## Point defects in crystals that contain gallium: maximum atomic spin moment and maximum gap near the Fermi level

The table lists maximum atomic spin moment and maximum gap near the Fermi level for 7 point defects in crystals that contain gallium. All values were calculated with r2SCAN+D4 in the unnamed plane-wave code. The structures used here come from a relaxation with PBEsol. That step came first.

```
crystal     crystal structure                                                                     defect  max. spin moment of an atom (μB)  max. gap near the Fermi level (eV)
GaAlN2                     Cm  H interstitial, −1% biaxial strain in the (11-20) plane, cell of 33 atoms                              0.09                               2.416
AlGaAg2S4                 I-4                                         Ag-on-S antisite, cell of 32 atoms                              0.09                               1.112
GaInO3                     R3                                                                     25% Zn                              0.15                               2.341
Al2GaInN4               P-42m                                                 Si-doped, cell of 32 atoms                              0.16                               0.815
Al3GaIn2N6                 Cm                                                  C-doped, cell of 36 atoms                              0.35                               1.359
LuGaO3                     Cm                                 Lu vacancy (6-fold site), cell of 29 atoms                              0.50                               2.772
AlGa2InO6                  Cm                                 Ga vacancy (6-fold site), cell of 29 atoms                              0.65                               1.769
```

The maximum gap near the Fermi level is largest for the Lu vacancy in LuGaO3 (2.772 eV) and smallest for Si-doped Al2GaInN4 (0.815 eV). The maximum atomic spin moment and the maximum gap near the Fermi level show no clear relation in this table. The mean maximum gap near the Fermi level is 2.294 eV for the 3 crystals that contain oxygen. It is 1.425 eV for the rest.